This table holds the mean nearest-neighbour distance, elastic constant C44 and elastic constant C11 of 20 crystals of three elements, calculated with PBEsol in VASP.

| crystal | mean nearest-neighbour distance (Å) | C44 (GPa) | C11 (GPa) |
|---|---|---|---|
| InAu2Pd (P4/mmm) | 2.871 | 40 | 182 |
| LiCd2Pt (Heusler) | 2.794 | 63 | 109 |
| AlIn3N4 (Pm-3m) | 2.270 | 145 | 308 |
| SrCaO2 (P-6m2) | 2.454 | 37 | 172 |
| LiZn2Rh (Heusler) | 2.572 | 84 | 135 |
| Li7AgO4 (R-3m) | 1.816 | 6 | 85 |
| Tl2CdTe4 (I-4) | 2.842 | 17 | 33 |
| AlIn3As4 (I-42m) | 2.531 | 39 | 86 |
| CoMoSi (half-Heusler) | 2.377 | 90 | 337 |
| Li3BrCl2 (I4/mmm) | 2.506 | 23 | 62 |
| Ga2InP3 (P3m1) | 2.380 | 39 | 140 |
| Ti4C3N (Pm-3m) | 2.135 | 194 | 580 |
| AuIrTe2 (R-3m) | 2.591 | 9 | 123 |
| Cs2TeCl6 (Fm-3m) | 2.798 | 7 | 18 |
| YScN2 (P4/nmm) | 2.240 | 138 | 368 |
| RbAu3Se2 (P-3m1) | 2.648 | 12 | 31 |
| Sc2InN3 (P3m1) | 2.100 | 37 | 229 |
| Cs3I2Br (I4/mmm) | 3.694 | 2 | 17 |
| Ti3Ni2Mo (P4/mmm) | 2.603 | 43 | 242 |
| Pd6SiGe2 (P-6) | 2.479 | 92 | 243 |

Of all entries, Ti4C3N comes out with the highest elastic constant C44 (194 GPa). The lowest elastic constant C44 is that of Cs3I2Br, at 2 GPa. As a rule in this table, a higher elastic constant C44 goes together with a higher elastic constant C11. LiCd2Pt and Sc2InN3 go against this. LiCd2Pt has the higher elastic constant C44 of the two, 63 GPa compared with 37 GPa, but its elastic constant C11, 109 GPa, is lower than the 229 GPa of Sc2InN3. Likewise, LiZn2Rh does not follow the trend when set against InAu2Pd: with 84 GPa its elastic constant C44 is higher than the 40 GPa of InAu2Pd, and still its elastic constant C11 is lower (135 GPa vs. 182 GPa).